The table below lists the mean nearest-neighbour distance, Debye temperature and bulk modulus of 11 crystals that contain gallium. All values were calculated with SevenNet-0+D3(BJ) in SevenNet 0.13.0.

| crystal | structure | mean nearest-neighbour distance (Å) | elastic Debye temperature (K) | bulk modulus (GPa) |
|---|---|---|---|---|
| ScGaCu2O4 | P-3m1 | 1.895 | 383 | 137.97 |
| GaN | wurtzite | 1.953 | 560 | 186.76 |
| Lu2AlGaO6 | R3 | 1.995 | 472 | 187.97 |
| ScGaIn2O6 | R-3 | 2.042 | 463 | 171.09 |
| YSc4GaN6 | Cm | 2.183 | 666 | 210.37 |
| YScGaN3 | P3m1 | 2.244 | 526 | 207.34 |
| GaCuS2 | Amm2 | 2.269 | 262 | 67.23 |
| AlGaIn2S6 | P-6m2 | 2.431 | 257 | 77.13 |
| Ga4GeSb2Te | Fmm2 | 2.544 | 175 | 41.18 |
| GaIn4Sb3As2 | Cm | 2.659 | 166 | 45.25 |
| AlGaIn2Sb4 | R3m | 2.721 | 163 | 44.72 |

The table shows a tendency for the Debye temperature to decrease as the mean nearest-neighbour distance increases. The tendency does not hold for YSc4GaN6 and ScGaCu2O4: YSc4GaN6 has the larger mean nearest-neighbour distance, 2.183 Å against 1.895 Å, but a higher Debye temperature, 666 K against 383 K. The tendency is broken once more by YScGaN3 in comparison with ScGaIn2O6. Of the two, YScGaN3 shows the larger mean nearest-neighbour distance, 2.244 Å as opposed to 2.042 Å. Its Debye temperature of 526 K is higher than that of ScGaIn2O6, which is 463 K. YScGaN3 and GaCuS2 have nearly the same mean nearest-neighbour distance, at 2.244 Å and 2.269 Å. Their Debye temperatures, however, differ clearly: 526 K and 262 K.